## Density of states near the Fermi level, work function and maximum atomic spin moment of films with (010) faces

Using SIESTA 5.4.2 with PBE, density of states near the Fermi level, work function and maximum atomic spin moment were calculated for 9 films with (010) faces. The table gives the results. Structures used here were first relaxed at the PBEsol level.

```
crystal            crystal structure                     film  DOS within 0.2 eV of the Fermi level (states/eV per atom)  work function (eV)  max. spin moment of an atom (μB)
NaMnH4(010)                     Cmmm                   13.5 Å                                                      0.208               4.354                             2.918
FeNi3B4(010)                    Amm2                    5.7 Å                                                      0.491               4.613                             1.745
Fe3Co2Ni5B10(010)                  –   7 Å, Co at the surface                                                      0.534               4.685                             1.066
NbVO4(010)                    P2_1/c                    7.1 Å                                                      0.541               5.188                             1.592
ScMnNi2P2(010)                Pmc2_1                   20.6 Å                                                      0.610               2.715                             3.044
Co3B2C(010)                        –   11 Å, C at the surface                                                      0.635               4.063                             0.277
AlCo3B2(010)                       –  11 Å, Al at the surface                                                      0.670               2.882                             0.567
MnFeP2(010)                   Pmn2_1                   15.5 Å                                                      0.708               4.666                             2.145
FeCo(010)                          –   8 Å, Fe at the surface                                                      0.868               4.748                             2.881
```

At 3.044 μB, the maximum atomic spin moment of ScMnNi2P2(010) is the largest in the set, while Co3B2C(010) sits at the bottom with 0.277 μB. Here the maximum atomic spin moment gives no useful hint about the density of states near the Fermi level. Splitting the table, the 4 crystals that contain boron give a mean maximum atomic spin moment of 0.914 μB, and the remaining ones 2.516 μB. Compare NaMnH4(010) and FeCo(010). Their maximum atomic spin moments almost match (2.918 μB, 2.881 μB), while their densities of states near the Fermi level differ clearly (0.208 states/eV per atom, 0.868 states/eV per atom).